Table of crystals of space group Pn-3m with their computed mean nearest-neighbour distance and entropy at 298 K

What you see in the table are the mean nearest-neighbour distance and entropy at 298 K of 7 crystals of space group Pn-3m, calculated with PET-OMAD-S using UPET 0.3.1.

```
crystal   mean nearest-neighbour distance (Å)  entropy at 298 K (J/(K·mol of atoms))
Ni2SiGe3                               2.4242                                   30.1
KNa3O2                                 2.5128                                   30.5
NaLi3S2                                2.5750                                   25.2
Al3GaAu2                               2.6061                                   33.2
NaLi3Te2                               2.9068                                   35.3
Ca3MgGe2                               3.0170                                   36.5
Na3LiTe2                               3.0709                                   40.8
```

The entropy at 298 K spans from 25.2 J/(K·mol of atoms) for NaLi3S2 up to 40.8 J/(K·mol of atoms) for Na3LiTe2. As a rough pattern, crystals with a larger mean nearest-neighbour distance also tend to have a higher entropy at 298 K, though not every pair follows it. One pair that breaks the pattern is NaLi3S2 and Ni2SiGe3. The mean nearest-neighbour distance of NaLi3S2 is 2.5750 Å and that of Ni2SiGe3 is 2.4242 Å, yet the entropy at 298 K of NaLi3S2, 25.2 J/(K·mol of atoms), is lower than the 30.1 J/(K·mol of atoms) of Ni2SiGe3.